## A survey of elastic constant C12, longitudinal speed of sound and formation energy in crystals that contain gallium

Calculations with SevenNet-l3i5 in SevenNet 0.13.0 supplied the elastic constant C12, longitudinal speed of sound and formation energy for the 6 crystals that contain gallium listed here.

```
crystal           C12 (GPa)  longitudinal speed of sound (km/s)  formation energy (eV/atom)
Cr2Ga (I4/mmm)          140                                 5.3                       −0.09
ScGaO3 (P6_3cm)         131                                 7.6                       −2.70
AlGaIn2S6 (R3)           73                                 5.2                       −0.63
GaAlAs2 (P-4m2)          32                                 4.9                       −0.43
GaInAs2 (P-4m2)          29                                 4.1                       −0.28
Ga2In2Sb3P (R3m)         23                                 3.4                       −0.15
```

- As a rule, though not without exceptions, the longitudinal speed of sound rises with the elastic constant C12.
- The trend fails for Cr2Ga against ScGaO3: Cr2Ga leads in elastic constant C12 (140 GPa against 131 GPa), but its longitudinal speed of sound is lower (5.3 km/s against 7.6 km/s).
- Of all the entries, ScGaO3 shows the highest longitudinal speed of sound and Ga2In2Sb3P the lowest: 7.6 km/s against 3.4 km/s.